# Computed density of states near the Fermi level, density and mean nearest-neighbour distance of crystals that contain silicon

The table below lists the density of states near the Fermi level, density and mean nearest-neighbour distance of 16 crystals that contain silicon, all calculated with SCAN in GPAW.

```
crystal   structure  DOS within 0.2 eV of the Fermi level (states/eV per atom)  density (g/cm³)  mean nearest-neighbour distance (Å)
SiC       rock salt                                                      0.110            4.061                                 2.02
Si3C           P3m1                                                      0.166            2.715                                 2.03
Si3C          P-4m2                                                      0.073            2.718                                 2.06
Si7C          P-43m                                                      0.035            2.511                                 2.13
CoSi2      fluorite                                                      0.320            5.102                                 2.30
NiSi2      fluorite                                                      0.275            4.896                                 2.33
CoNiSiGe       Pmm2                                                      0.492            7.736                                 2.34
Si3Ge4Pb       P3m1                                                      0.112            5.170                                 2.43
RuSi2      fluorite                                                      0.703            5.869                                 2.44
TaSi          I-4m2                                                      0.471           10.563                                 2.52
SiGe          I-4m2                                                      0.346            4.998                                 2.57
MoSi2        I4/mmm                                                      0.062            6.314                                 2.58
YAl2Si2       P-3m1                                                      0.305            3.317                                 2.59
CaAl2Si2      P-3m1                                                      0.093            2.372                                 2.61
SrAl2Si2      P-3m1                                                      0.088            2.909                                 2.65
SiPb2      fluorite                                                      0.467            8.518                                 3.04
```

In general, the density rises with the density of states near the Fermi level, though not in every case. One departure concerns YAl2Si2 and MoSi2. The density of states near the Fermi level is 0.305 states/eV per atom for YAl2Si2 and 0.062 states/eV per atom for MoSi2, while the density is 3.317 g/cm³ and 6.314 g/cm³ respectively, so the density of YAl2Si2 is lower despite the higher density of states near the Fermi level. The densities of states near the Fermi level range from 0.035 states/eV per atom for Si7C to 0.703 states/eV per atom for RuSi2. A mean density of states near the Fermi level of 0.096 states/eV per atom is found for the 4 crystals that contain carbon, against 0.311 states/eV per atom for all other entries.